**Lattice parameter c, Poisson's ratio and transverse speed of sound for a set of crystals of space group P-42m**

Table 1 lists the lattice parameter c, Poisson's ratio and transverse speed of sound of 10 crystals of space group P-42m, calculated at the Stillinger-Weber level with LAMMPS 22 Jul 2025.

| crystal | c (Å) | Poisson's ratio | transverse speed of sound (km/s) |
|---|---|---|---|
| Zn4TeSeS2 | 5.6709 | 0.3136 | 2.7 |
| Zn4TeSe2S | 5.7374 | 0.3088 | 2.5 |
| Zn4Te2SeS | 5.8884 | 0.3236 | 2.5 |
| Cd4TeSe2S | 6.0839 | 0.2630 | 2.3 |
| Zn2CdHgS4 | 5.5713 | 0.3374 | 2.3 |
| Cd4Te2SeS | 6.2682 | 0.2760 | 2.1 |
| ZnCdHg2S4 | 5.7928 | 0.3198 | 2.1 |
| Zn2CdHgTe4 | 6.2994 | 0.3291 | 1.7 |
| Hg4TeSe2S | 6.1063 | 0.3430 | 1.5 |
| Hg4Te2SeS | 6.2442 | 0.3482 | 1.4 |

Among the crystals listed, the largest lattice parameter c is found for Zn2CdHgTe4, at 6.2994 Å, while Zn2CdHgS4 has the smallest, at 5.5713 Å. Across the table, lattice parameter c and transverse speed of sound broadly move in opposite directions. One departure from this trend involves Zn4TeSe2S and Zn2CdHgS4: although the lattice parameter c of Zn4TeSe2S is larger (5.7374 Å versus 5.5713 Å), its transverse speed of sound, 2.5 km/s, is higher than that of Zn2CdHgS4, 2.3 km/s. For the 6 entries that contain zinc, the mean lattice parameter c is 5.8267 Å, against 6.1757 Å for the others.